All values of bulk modulus, product of resistivity and mean free path, volume per atom and Drude plasma energy in the table refer to 6 crystals of space group Pm-3m and were computed with VASP at the PBEsol level.

| crystal | bulk modulus (GPa) | resistivity × mean free path (×10⁻¹⁶ Ω m²) | volume per atom (Å³) | Drude plasma energy (eV) |
|---|---|---|---|---|
| La3InC | 60.29 | 22.577 | 27.57 | 2.9 |
| Y3MgN | 77.28 | 20.278 | 22.41 | 2.7 |
| Lu3MgO | 82.00 | 19.230 | 20.15 | 3.4 |
| La3MgO | 61.52 | 12.299 | 25.67 | 4.7 |
| Y4O | 66.46 | 11.291 | 23.19 | 3.8 |
| GaCd3N | 74.13 | 10.688 | 18.97 | 5.1 |

Of all entries, Lu3MgO shows the highest bulk modulus, 82.00 GPa, and La3InC the lowest, 60.29 GPa. The bulk modulus tends to decrease as the volume per atom increases, so that crystals whose volume per atom is larger mostly show a lower bulk modulus. For Y3MgN and GaCd3N the tendency does not hold. With 22.41 Å³, the volume per atom of Y3MgN is larger than the 18.97 Å³ of GaCd3N, yet its bulk modulus, 77.28 GPa, is higher than 74.13 GPa.